Band gap, minimum optical phonon frequency and maximum zone-centre phonon frequency without LO shift of crystals of space group I-4m2

The band gap, minimum optical phonon frequency and maximum zone-centre phonon frequency without LO shift of 12 crystals of space group I-4m2 fill the table below. None of these numbers is measured. CP2K computes them all with PBE+D3(BJ).

```
crystal    band gap (eV)  min. optical phonon at Γ (cm⁻¹)  max. phonon at Γ, no LO shift (cm⁻¹)
Al2GaAs3            1.27                              -77                                389.53
ZnCd2Se3            0.68                              -68                                209.04
In2CuSbS2           0.00                              -40                                283.17
AlSb2As3            0.00                              -26                                347.75
LaAlSe3             0.00                               12                                337.84
GaIn2Sb3            0.00                               15                                187.20
Cd2PbSe3            0.95                               15                                178.00
LaAlS3              0.18                               16                                416.11
In3Sb2P             0.00                               33                                271.95
Al5Sb3As2           0.91                               54                                360.59
Ga2InN3             0.58                              118                                637.44
GeSnO4              0.78                              131                                753.16
```

The 5 crystals that contain antimony have a mean band gap of 0.18 eV, while the others average 0.63 eV. This set of crystals reveals no clear connection between the band gap and the maximum zone-centre phonon frequency without LO shift. Negative numbers in the phonon column do not describe real vibrations. They represent imaginary frequencies, which reveal that the structure is unstable in this form.